## Calculated effective electron mass, bulk modulus and minimum optical phonon frequency of crystals that contain bismuth

For 9 crystals that contain bismuth, the effective electron mass, bulk modulus and minimum optical phonon frequency were calculated with PBE+D3(BJ) using VASP 6.6.1 and are given below.

```
crystal	structure	electron mass (mₑ)	bulk modulus (GPa)	min. optical phonon at Γ (cm⁻¹)
BiSbI6	R3	0.5	12	35
BiSbBr6	R3	0.7	11	39
Bi2S3	R-3m	0.2	38	43
TaBiCl8	P2	2.4	10	29
Bi2Te2Se	R3m	0.1	40	43
BiBrO	P4/nmm	0.4	40	64
LiBiCl4	C2/m	0.8	16	65
LiBiI4	C2/m	0.4	15	39
BiSbI6	P312	0.3	11	34
```

As a tendency, the bulk modulus is higher for the crystals with a higher minimum optical phonon frequency. LiBiCl4 and Bi2Te2Se run against this tendency. The minimum optical phonon frequency is 65 cm⁻¹ for LiBiCl4 and 43 cm⁻¹ for Bi2Te2Se, but the bulk modulus of LiBiCl4, 16 GPa, is lower than that of Bi2Te2Se, 40 GPa. LiBiCl4 shows the highest minimum optical phonon frequency in the table, 65 cm⁻¹, while TaBiCl8 shows the lowest, 29 cm⁻¹. A mean minimum optical phonon frequency of 36 cm⁻¹ is found for the 3 crystals that contain antimony, against 47 cm⁻¹ for the remaining ones. A similar minimum optical phonon frequency does not imply a similar bulk modulus: BiBrO and LiBiCl4 have 64 cm⁻¹ and 65 cm⁻¹ in the first, but 40 GPa and 16 GPa in the second.